A look at volume per atom and density in crystals that contain bismuth

Calculations with revTPSS in VASP give the volume per atom and density of 14 crystals that contain bismuth, collected in the table below. No calculation was needed for the mean atomic mass, which the formula determines.

| crystal | volume per atom (Å³) | density (g/cm³) | mean atomic mass (u) |
|---|---|---|---|
| LiBiO3 (R-3c) | 12.16 | 7.2 | 53 |
| LaAl2BiO6 (P-3m1) | 13.31 | 6.2 | 50 |
| K2NbBiO6 (Fm-3m) | 14.04 | 5.6 | 48 |
| Sr2NbBiO6 (I4/m) | 15.03 | 6.3 | 57 |
| Bi2O3 (P-3m1) | 15.37 | 10.1 | 93 |
| YBi2ClO4 (P4/mmm) | 16.59 | 7.6 | 76 |
| AgBiO2 (R-3m) | 18.38 | 7.9 | 87 |
| Zr3BiN (Cmcm) | 18.68 | 8.8 | 99 |
| Li2BiSbS4 (Pmma) | 20.63 | 4.8 | 59 |
| Ca3BiN (Pm-3m) | 23.58 | 4.8 | 69 |
| NaBiS2 (R-3m) | 23.91 | 5.1 | 74 |
| LuBi (rock salt) | 29.22 | 10.9 | 192 |
| TlBi (CsCl type) | 29.64 | 11.6 | 207 |
| BiSbTe3 (Cc) | 33.06 | 7.2 | 143 |

BiSbTe3 tops the list for volume per atom with 33.06 Å³, while LiBiO3 comes last with 12.16 Å³. By and large, the higher the mean atomic mass, the larger the volume per atom.

Bi2O3 and Li2BiSbS4 go against this tendency. Bi2O3 has the higher mean atomic mass (93 u against 59 u), yet its volume per atom is smaller than that of Li2BiSbS4: 15.37 Å³ compared with 20.63 Å³. On average, the volume per atom comes to 14.98 Å³ for the 7 crystals that contain oxygen, and to 25.53 Å³ for the rest.